# Band gap, mean nearest-neighbour distance and density for a set of crystals of space group I4_1/amd

We calculated the band gap, mean nearest-neighbour distance and density of 11 crystals of space group I4_1/amd. The method was PW91, and the program was SIESTA. Unlike the other columns, the mean atomic mass follows directly from the formula.

| crystal | mean atomic mass (u) | band gap (eV) | mean nearest-neighbour distance (Å) | density (g/cm³) |
|---|---|---|---|---|
| SnSiO4 | 35.13 | 1.5 | 1.7353 | 5.20 |
| SiO2 | 20.03 | 5.6 | 1.7768 | 3.73 |
| YVO4 | 33.97 | 2.9 | 1.8222 | 4.15 |
| TiO2 | 26.62 | 2.1 | 1.9469 | 3.79 |
| HfO2 | 70.16 | 4.3 | 2.0708 | 8.17 |
| BaAg2O2 | 77.01 | 1.7 | 2.2018 | 6.60 |
| LiLuO2 | 53.48 | 3.9 | 2.2117 | 7.29 |
| LiBiO2 | 61.98 | 0.6 | 2.3882 | 7.34 |
| BaNa4N2 | 36.76 | 0.0 | 2.4673 | 2.72 |
| Si | 28.09 | 0.0 | 2.5205 | 2.98 |
| Al | 26.98 | 0.0 | 2.7499 | 2.29 |

In most cases, a crystal with a larger mean nearest-neighbour distance has a smaller band gap. This is a tendency, not a law. Among the departures from this tendency is HfO2. Its mean nearest-neighbour distance of 2.0708 Å exceeds the 1.7353 Å of SnSiO4, whereas its band gap (4.3 eV) is larger than the 1.5 eV found for SnSiO4. The mean nearest-neighbour distance is largest for Al (2.7499 Å) and smallest for SnSiO4 (1.7353 Å).